## Minimum direct gap and ionisation energy of films that contain germanium

This brief collects calculated values of minimum direct gap and ionisation energy for 11 films that contain germanium. All calculations were done with HSE06@PBE in GPAW. These calculations start from structures that had already been relaxed with PBEsol.

```
crystal          crystal structure             film  minimum direct gap (eV)  ionisation energy (eV)
GePbSeS(010)                Pmn2_1           11.5 Å                      1.2                    3.70
SiGe2(11-20)                  P3m1  7.9 Å, H-capped                      1.8                    4.91
Ge2TeS(11-20)                  R3m            4.0 Å                      1.5                    5.18
ZnTl2GeSe4(100)              I-42m            7.9 Å                      1.5                    6.16
Na2ZnGeO4(110)              C222_1           10.9 Å                      4.4                    6.84
GeTe2O6(010)                P2_1/c            6.9 Å                      3.8                    7.41
SiGeN2O(010)                    Cc           11.3 Å                      3.9                    7.52
SiGeSn2O8(100)                Cmm2            9.6 Å                      2.6                    8.34
Zn2GeSn2O8(100)               C2/m           15.6 Å                      3.6                    8.64
ZrGeO4(001)                 I4_1/a            5.3 Å                      5.7                    8.72
GeO2(100)                 P4_2/mnm            6.6 Å                      4.1                    9.81
```

In most cases, a crystal whose minimum direct gap is larger also has a higher ionisation energy. One exception is Na2ZnGeO4(110). Its minimum direct gap of 4.4 eV is larger than the 3.6 eV of Zn2GeSn2O8(100), but its ionisation energy, 6.84 eV, is lower than that of Zn2GeSn2O8(100), 8.64 eV. GeTe2O6(010) and SiGeSn2O8(100) likewise depart from the pattern. The minimum direct gap is larger for GeTe2O6(010) (3.8 eV) than for SiGeSn2O8(100) (2.6 eV), whereas the ionisation energy is lower for GeTe2O6(010) (7.41 eV) than for SiGeSn2O8(100) (8.34 eV). The minimum direct gap is largest for ZrGeO4(001) and smallest for GePbSeS(010), with values of 5.7 eV and 1.2 eV. The 7 crystals that contain oxygen have a mean minimum direct gap of 4.0 eV, while the others have a mean of 1.5 eV.